This table summarizes band gap, lattice parameter b and lattice parameter a of 11 crystals of space group P2 that contain bismuth, as computed at the PBEsol level with VASP.

| crystal | band gap (eV) | b (Å) | a (Å) |
|---|---|---|---|
| TaNbBi2O8 | 2.37 | 5.605 | 5.2669 |
| Li6BiAsO8 | 1.99 | 6.076 | 5.0884 |
| Li6BiSbO8 | 1.98 | 6.189 | 5.1557 |
| TaAl2BiO8 | 1.56 | 5.497 | 4.6144 |
| Na6BiSbO8 | 1.34 | 6.657 | 5.5680 |
| K6BiSbO8 | 1.15 | 7.381 | 5.8352 |
| AuBiTe2O8 | 0.93 | 6.629 | 5.2055 |
| NiAuSn6Bi2 | 0.00 | 6.494 | 6.4888 |
| AgAuSn6Bi2 | 0.00 | 6.603 | 6.6254 |
| Ag6BiSbO8 | 0.00 | 7.161 | 5.5821 |
| AuPdSn6Bi2 | 0.00 | 6.558 | 6.5579 |

Across the set, lattice parameter a spans 4.6144 Å (TaAl2BiO8) to 6.6254 Å (AgAuSn6Bi2). Crystals with a larger band gap tend to have a smaller lattice parameter a. For TaNbBi2O8 and TaAl2BiO8, the trend is reversed: 2.37 eV against 1.56 eV in band gap, but 5.2669 Å against 4.6144 Å in lattice parameter a, so the lattice parameter a of TaNbBi2O8 is larger. Lattice parameter a increases monotonically along Li6BiSbO8 5.1557 Å, Na6BiSbO8 5.5680 Å, K6BiSbO8 5.8352 Å, where a single element moves down its group. A mean lattice parameter a of 5.2895 Å is found for the 8 crystals that contain oxygen. The remaining crystals average 6.5574 Å.